Each of the 11 crystals that contain lead in the table was calculated with PET-OMat-S using UPET 0.3.1, and the columns give their volume per atom and formation energy.

```json
[
  {"crystal": "Sn2Pb3Se5 (C2/m)", "volume per atom (Å³)": 29.1, "formation energy (eV/atom)": -0.51},
  {"crystal": "CdPbS2 (R3m)", "volume per atom (Å³)": 30.8, "formation energy (eV/atom)": -0.48},
  {"crystal": "Pb7Te3Se3S (Cm)", "volume per atom (Å³)": 32.1, "formation energy (eV/atom)": -0.48},
  {"crystal": "Pb3Te2Se (C2/m)", "volume per atom (Å³)": 33.6, "formation energy (eV/atom)": -0.46},
  {"crystal": "ZnCu2PbS4 (Pmn2_1)", "volume per atom (Å³)": 21.1, "formation energy (eV/atom)": -0.37},
  {"crystal": "Hg3Pb3Se4S2 (P4mm)", "volume per atom (Å³)": 26.6, "formation energy (eV/atom)": -0.26},
  {"crystal": "CaZrGa2Pb2 (Amm2)", "volume per atom (Å³)": 25.2, "formation energy (eV/atom)": -0.23},
  {"crystal": "Li2CdPb (F-43m)", "volume per atom (Å³)": 21.5, "formation energy (eV/atom)": -0.23},
  {"crystal": "Ge4PbTe3Se2 (I4mm)", "volume per atom (Å³)": 28.6, "formation energy (eV/atom)": -0.16},
  {"crystal": "Cu3Pb (R-3m)", "volume per atom (Å³)": 15.9, "formation energy (eV/atom)": 0.13},
  {"crystal": "Si2Ge3Pb2C (Amm2)", "volume per atom (Å³)": 23.9, "formation energy (eV/atom)": 0.33}
]
```

- The formation energy and the volume per atom run roughly against each other: a higher formation energy usually comes with a smaller volume per atom.
- The trend does not hold for Ge4PbTe3Se2 and ZnCu2PbS4. With -0.16 eV/atom, Ge4PbTe3Se2 has the higher formation energy (against -0.37 eV/atom for ZnCu2PbS4), but its volume per atom is larger: 28.6 Å³ against 21.1 Å³.
- Of the crystals listed, Pb3Te2Se has the largest volume per atom, 33.6 Å³, and Cu3Pb the smallest, 15.9 Å³.